# Crystals of two elements compared by volume per atom and density

For 8 crystals of two elements, the volume per atom and density below were calculated with PBE in VASP. The column for mean atomic mass is derived from the formula alone.

| crystal | volume per atom (Å³) | mean atomic mass (u) | density (g/cm³) |
|---|---|---|---|
| Ge3Se2 (R-3c) | 29.18 | 75.2 | 4.278 |
| HfB2 (P-6m2) | 20.48 | 66.7 | 5.408 |
| WSi4 (P3m1) | 16.98 | 59.2 | 5.793 |
| Si4Ge (P6_3/mmc) | 15.94 | 37.0 | 3.854 |
| Be3Al2 (Cmmm) | 15.71 | 16.2 | 1.712 |
| B2Te (P-6m2) | 15.34 | 49.7 | 5.384 |
| Zr3H2 (P-3m1) | 14.40 | 55.1 | 6.358 |
| LiH5 (P6mm) | 6.36 | 2.0 | 0.521 |

Where the mean atomic mass is higher, the density is mostly higher as well. Ge3Se2 runs against this: its mean atomic mass is higher than that of Zr3H2 (75.2 u against 55.1 u), but its density is lower (4.278 g/cm³ against 6.358 g/cm³). Ge3Se2 has heavier atoms than Zr3H2 but is still less dense. The cause is the larger room each atom of Ge3Se2 takes up, 29.18 Å³ compared with 14.40 Å³. The density is highest for Zr3H2 (6.358 g/cm³) and lowest for LiH5 (0.521 g/cm³).